## Calculated densities of states near the Fermi level for crystals of two elements

We use Quantum ESPRESSO to calculate, with rSCAN, the densities of states near the Fermi level of 8 crystals of two elements. The table collects the results. LDA supplies the relaxed structures on which these calculations rest. Unlike the other columns, the mean atomic mass is not a calculated result but follows from the formula.

| crystal | structure | mean atomic mass (u) | DOS within 0.2 eV of the Fermi level (states/eV per atom) |
|---|---|---|---|
| Pt9Re | P-6m2 | 194.19 | 1.373 |
| Ru9Re | P-6m2 | 109.58 | 0.748 |
| NbN | rock salt | 53.46 | 0.447 |
| WC | P6_3mc | 97.93 | 0.410 |
| TiAl3 | I4/mmm | 32.20 | 0.386 |
| TaAl3 | I4/mmm | 65.47 | 0.126 |
| NbAl3 | I4/mmm | 43.46 | 0.111 |
| NbN | WC type | 53.46 | 0.087 |

Where the mean atomic mass is higher, the density of states near the Fermi level tends to be higher too. The tendency fails for NbN (WC type) against TiAl3: the mean atomic mass of NbN (WC type) is higher (53.46 u versus 32.20 u), and still its density of states near the Fermi level is lower (0.087 states/eV per atom versus 0.386 states/eV per atom).

Pt9Re has the highest density of states near the Fermi level in the table, 1.373 states/eV per atom, and NbN (WC type) has the lowest density of states near the Fermi level, 0.087 states/eV per atom. The mean density of states near the Fermi level comes to 0.208 states/eV per atom for the 3 crystals that contain aluminium, against 0.613 states/eV per atom for the rest.